For 12 crystals that contain hafnium, Poisson's ratio and band gap were calculated with r2SCAN+rVV10 using VASP. The results are given below.

```json
[
  {"crystal": "Hf2Se3S", "structure": "P-3m1", "Poisson's ratio": 0.22, "band gap (eV)": 0.86},
  {"crystal": "Hf2Se3S", "structure": "P3m1", "Poisson's ratio": 0.22, "band gap (eV)": 0.78},
  {"crystal": "Hf3Se5S", "structure": "P3m1", "Poisson's ratio": 0.22, "band gap (eV)": 0.78},
  {"crystal": "Hf4TeSe6S", "structure": "P3m1", "Poisson's ratio": 0.21, "band gap (eV)": 0.66},
  {"crystal": "HfGeN2", "structure": "R-3m", "Poisson's ratio": 0.25, "band gap (eV)": 0.32},
  {"crystal": "HfRh3", "structure": "Cu3Au type", "Poisson's ratio": 0.28, "band gap (eV)": 0.00},
  {"crystal": "HfAg3", "structure": "Cu3Au type", "Poisson's ratio": 0.40, "band gap (eV)": 0.00},
  {"crystal": "HfSiC2", "structure": "P-4m2", "Poisson's ratio": 0.38, "band gap (eV)": 0.00},
  {"crystal": "HfIr3", "structure": "Cu3Au type", "Poisson's ratio": 0.26, "band gap (eV)": 0.00},
  {"crystal": "Hf3NbO8", "structure": "Pm-3m", "Poisson's ratio": 0.31, "band gap (eV)": 0.00},
  {"crystal": "HfRu", "structure": "CsCl type", "Poisson's ratio": 0.28, "band gap (eV)": 0.00},
  {"crystal": "ZrHfSn2Se4S4", "structure": "C2/m", "Poisson's ratio": 0.26, "band gap (eV)": 0.00}
]
```

Poisson's ratio and band gap tend to move in opposite directions here. Crystals with a higher Poisson's ratio mostly show a smaller band gap. Compared with Hf4TeSe6S, Hf2Se3S (P-3m1) has a higher Poisson's ratio (0.22 against 0.21) but a larger band gap (0.86 eV against 0.66 eV), contrary to the tendency. The highest Poisson's ratio in the table belongs to HfAg3 (0.40), the lowest to Hf4TeSe6S (0.21).